The maximum shift of a host atom and gap between filled and empty levels of titanium vacancies

None of the numbers below were measured. The maximum shift of a host atom and gap between filled and empty levels of these 6 titanium vacancies were calculated with PBE in VASP.

| crystal | crystal structure | defect | max. shift of a host atom (Å) | gap between filled and empty levels (eV) |
|---|---|---|---|---|
| HfTi3O8 | P2 | Ti vacancy (site 2 of 3), cell of 23 atoms | 0.30 | 0.000 |
| NaTiSi2O6 | C2/c | Ti vacancy, cell of 39 atoms | 0.65 | 2.337 |
| Ti3VO8 | Pm | Ti vacancy (site 1 of 3), cell of 23 atoms | 0.89 | 0.252 |
| Ba2TiO4 | I4/mmm | Ti vacancy, cell of 34 atoms | 0.46 | 0.000 |
| PbTiO3 | P4mm | Ti vacancy, cell of 29 atoms | 1.38 | 0.804 |
| TiFeO3 | R3c | Ti vacancy, cell of 39 atoms | 0.27 | 0.000 |

There is a clear tendency here for a larger maximum shift of a host atom to come with a larger gap between filled and empty levels. The Ti vacancy in Ti3VO8 and the Ti vacancy in NaTiSi2O6 go against this trend. The Ti vacancy in Ti3VO8 has the larger maximum shift of a host atom (0.89 Å against 0.65 Å), yet its gap between filled and empty levels is smaller, at 0.252 eV against 2.337 eV.